Below, the table shows the electron affinity, minimum direct gap and ionisation energy of 7 films with (10-10) faces, as we calculate them with r2SCAN+rVV10 in VASP. The calculations use crystal structures that we relax beforehand with r2SCAN.

| crystal | crystal structure | film | electron affinity (eV) | minimum direct gap (eV) | ionisation energy (eV) |
|---|---|---|---|---|---|
| InAs(10-10) | wurtzite | 11.2 Å | 4.263 | 0.9 | 5.117 |
| Mg4PBr5(10-10) | P-62m | 13.6 Å | 2.944 | 3.0 | 5.791 |
| HgSe(10-10) | P3_121 | 9.8 Å | 4.597 | 1.5 | 6.087 |
| CdTe(10-10) | wurtzite | 11.9 Å | 3.928 | 1.6 | 5.556 |
| GaSb(10-10) | wurtzite | 15.2 Å | 4.032 | 0.8 | 4.641 |
| SiGe(10-10) | P6_3mc | 13.6 Å, H-capped | 3.673 | 0.8 | 4.468 |
| ScAl2GaO6(10-10) | P-3m1 | 10.9 Å | 3.300 | 3.0 | 6.264 |

Crystals with a larger minimum direct gap tend to have a higher ionisation energy as well. Compared with HgSe(10-10), Mg4PBr5(10-10) goes against the trend. It has a larger minimum direct gap, 3.0 eV instead of 1.5 eV, and still its ionisation energy of 5.791 eV is lower than the 6.087 eV of HgSe(10-10).